## Table of calculated static permittivity, volume per atom and formation energy for crystals of four elements

All values of static permittivity, volume per atom and formation energy in the table refer to 12 crystals of four elements and were computed with the unnamed code at the PBE level.

```json
[
  {"crystal": "ZnPbTeSe (R3m)", "static relative permittivity": 11.95, "volume per atom (Å³)": 34.906, "formation energy (eV/atom)": -0.4028},
  {"crystal": "Zn2SiGeN4 (Pc)", "static relative permittivity": 10.60, "volume per atom (Å³)": 11.124, "formation energy (eV/atom)": -0.4487},
  {"crystal": "ZnHgSiS4 (I-4)", "static relative permittivity": 12.39, "volume per atom (Å³)": 23.386, "formation energy (eV/atom)": -0.5565},
  {"crystal": "ScAlGa2N4 (Cm)", "static relative permittivity": 52.65, "volume per atom (Å³)": 9.892, "formation energy (eV/atom)": -0.7147},
  {"crystal": "K4GeCS6 (P-62m)", "static relative permittivity": 7.01, "volume per atom (Å³)": 29.333, "formation energy (eV/atom)": -0.7197},
  {"crystal": "Y3ZnTlP4 (P-43m)", "static relative permittivity": 12.22, "volume per atom (Å³)": 30.341, "formation energy (eV/atom)": -0.8261},
  {"crystal": "YAlGaN3 (Cc)", "static relative permittivity": 13.54, "volume per atom (Å³)": 13.088, "formation energy (eV/atom)": -1.0743},
  {"crystal": "Y2ScGaN4 (R-3m)", "static relative permittivity": 64.69, "volume per atom (Å³)": 12.656, "formation energy (eV/atom)": -1.2390},
  {"crystal": "YSc3Al2N6 (C2)", "static relative permittivity": 44.95, "volume per atom (Å³)": 11.315, "formation energy (eV/atom)": -1.4722},
  {"crystal": "NaLuSeS (I4_1md)", "static relative permittivity": 22.38, "volume per atom (Å³)": 23.050, "formation energy (eV/atom)": -1.6804},
  {"crystal": "Cs2YAgF6 (Fm-3m)", "static relative permittivity": 13.61, "volume per atom (Å³)": 20.693, "formation energy (eV/atom)": -2.9633},
  {"crystal": "Ba2YNbO6 (Fm-3m)", "static relative permittivity": 85.77, "volume per atom (Å³)": 15.395, "formation energy (eV/atom)": -3.0989}
]
```

In general, a higher formation energy goes along with a lower static permittivity in this set. This trend does not hold for every pair, however. Of ScAlGa2N4 and YAlGaN3, ScAlGa2N4 has the higher formation energy (-0.7147 eV/atom against -1.0743 eV/atom), yet its static permittivity (52.65) is higher than that of YAlGaN3 (13.54).